**Calculated band gaps for crystals of space group Cm**

This brief covers 16 crystals of space group Cm. The band gaps in the table come from my TASK calculations in GPAW. All calculations start from structures relaxed with PBE. The mean atomic mass is not a calculated result. It follows directly from the formula.

```json
[
  {"crystal": "Cd5Pb3Te8", "mean atomic mass (u)": 138, "band gap (eV)": 1.9},
  {"crystal": "Cd5Hg3Te8", "mean atomic mass (u)": 137, "band gap (eV)": 0.9},
  {"crystal": "InGe2SbTe5", "mean atomic mass (u)": 113, "band gap (eV)": 0.5},
  {"crystal": "Ge3Sn2Te5", "mean atomic mass (u)": 109, "band gap (eV)": 0.6},
  {"crystal": "Ge2Sn2Te3S", "mean atomic mass (u)": 100, "band gap (eV)": 0.9},
  {"crystal": "GaInSbAs", "mean atomic mass (u)": 95, "band gap (eV)": 0.0},
  {"crystal": "ZnBe2Cd4HgSe8", "mean atomic mass (u)": 85, "band gap (eV)": 1.8},
  {"crystal": "Ga3SbAs2", "mean atomic mass (u)": 80, "band gap (eV)": 0.2},
  {"crystal": "GaInAsP", "mean atomic mass (u)": 73, "band gap (eV)": 1.2},
  {"crystal": "Ga7Sb3P4", "mean atomic mass (u)": 70, "band gap (eV)": 1.0},
  {"crystal": "Zn3HgS4", "mean atomic mass (u)": 66, "band gap (eV)": 2.4},
  {"crystal": "Mg3HgS4", "mean atomic mass (u)": 50, "band gap (eV)": 2.9},
  {"crystal": "Zn3CdO4", "mean atomic mass (u)": 47, "band gap (eV)": 1.5},
  {"crystal": "GaInO3", "mean atomic mass (u)": 47, "band gap (eV)": 2.5},
  {"crystal": "Al2Ga2AsP3", "mean atomic mass (u)": 45, "band gap (eV)": 2.2},
  {"crystal": "AlGaO3", "mean atomic mass (u)": 29, "band gap (eV)": 4.8}
]
```

I see a tendency for a larger band gap to go with a lower mean atomic mass. It is not without exceptions. Cd5Pb3Te8 and Ga3SbAs2 do not fit the tendency. With 1.9 eV against 0.2 eV, Cd5Pb3Te8 has the larger band gap, while its mean atomic mass of 138 u is higher than the 80 u of Ga3SbAs2. I find another exception in Cd5Hg3Te8 and GaInSbAs: Cd5Hg3Te8 has the larger band gap of the two (0.9 eV versus 0.0 eV) and still shows a higher mean atomic mass (137 u versus 95 u). The 3 crystals that contain oxygen have a mean band gap of 2.9 eV. The others average 1.3 eV.